## Band gap, electron affinity, surface energy and mean nearest-neighbour distance of films that contain hafnium

For each of 12 films that contain hafnium, the following table gives the band gap, electron affinity, surface energy and mean nearest-neighbour distance as calculated with r2SCAN in VASP.

```
crystal,crystal structure,film,band gap (eV),electron affinity (eV),surface energy (J/m²),mean nearest-neighbour distance (Å)
HfTiS4(010),Pc,18.6 Å,0.888,5.34,0.909,2.4060
Zr2HfS6(11-20),P-3m1,7.0 Å,1.344,4.73,0.128,2.4655
HfSnO4(100),P2_1/m,11.3 Å,2.675,4.53,1.525,1.9855
HfSiO4(100),P-42_1m,6.7 Å,4.039,4.12,0.820,1.6937
HfTiO4(100),I-4m2,5.8 Å,2.980,3.93,0.975,1.8908
HfNiSn(110),half-Heusler,4.3 Å,0.481,3.78,1.882,2.4637
SrHfSb2(11-20),R-3m,8.4 Å,0.364,3.52,0.771,2.9277
HfO2(010),Pca2_1,10.0 Å,4.091,3.29,2.148,2.0463
Sr2HfSnO6(100),I4/m,11.4 Å,3.243,3.08,1.411,2.1177
Hf2N2O(101),I4/mmm,3.7 Å,3.418,1.98,1.122,1.9770
ZrHfO4(010),Pmmn,5.3 Å,3.007,1.93,1.951,2.0626
Y2HfO5(001),Cmcm,16.1 Å,3.626,0.93,1.447,2.0942
```

At the upper end of the range of band gap lies HfO2(010) with 4.091 eV, and at the lower end SrHfSb2(11-20) with 0.364 eV. Moving to entries with a larger band gap, one usually finds that the mean nearest-neighbour distance is smaller. This does not hold for Y2HfO5(001) compared with HfTiO4(100). With a larger band gap, 3.626 eV versus 2.980 eV, Y2HfO5(001) nonetheless has a larger mean nearest-neighbour distance, 2.0942 Å versus 1.8908 Å. Another exception concerns Sr2HfSnO6(100) and HfSnO4(100): Sr2HfSnO6(100) has the larger band gap of the two (3.243 eV versus 2.675 eV), yet its mean nearest-neighbour distance (2.1177 Å) is larger than that of HfSnO4(100) (1.9855 Å). On average, crystals that contain oxygen (8 of them) show a band gap of 3.385 eV, and the others one of 0.769 eV.